Lattice parameter a and minimum optical phonon frequency of crystals of space group Pmmm that contain lead

So what's in the table: 7 crystals of space group Pmmm that contain lead, with lattice parameter a and minimum optical phonon frequency for each, worked out using PBE in the unnamed plane-wave code.

| crystal | a (Å) | min. optical phonon at Γ (cm⁻¹) |
|---|---|---|
| Ti2CdPb | 3.08 | 66.3 |
| Sn2Pb2N3F3 | 3.96 | −241.7 |
| Ti2Pb2N3F3 | 3.98 | −294.6 |
| Hf2Pb2N3F3 | 4.11 | −196.5 |
| SrHfSnPbO6 | 4.16 | −146.8 |
| SnPb3Se2S2 | 4.30 | −84.3 |
| Sn3Pb3Te5S | 4.52 | −84.3 |

If you try to line up lattice parameter a against minimum optical phonon frequency here, no pattern really shows up. Any phonon frequency listed below zero is really an imaginary frequency. When that shows up, we read it as the structure not being stable in this form.